The following table reports calculated formation energy and volume per atom for 7 crystals that contain iron, obtained with PBE+U in VASP 6.6.1. The mean atomic mass is determined by the composition and is therefore not an outcome of the calculations.

```
crystal,structure,formation energy (eV/atom),mean atomic mass (u),volume per atom (Å³)
Zn3Fe4Co5O16,P-4m2,-1.594,34.65,10.35
NbFeNi2O6,R3,-1.976,36.21,10.81
Li4Fe3WO8,R-3m,-2.008,31.70,10.04
TbFe2SnO6,Amm2,-2.154,48.53,13.28
La3SmFe4O12,Pm,-2.864,49.12,12.36
HoFeO3,Pnma,-2.903,53.75,11.44
Sr2Sc2FeO6,P1,-2.997,37.91,14.36
```

In general, the formation energy decreases as the volume per atom increases, so that a larger volume per atom mostly goes with a lower formation energy. This trend is not without exceptions. TbFe2SnO6 has a larger volume per atom than HoFeO3 (13.28 Å³ against 11.44 Å³), yet its formation energy is higher (-2.154 eV/atom against -2.903 eV/atom). Of all entries, the volume per atom is largest for Sr2Sc2FeO6, at 14.36 Å³, and smallest for Li4Fe3WO8, at 10.04 Å³.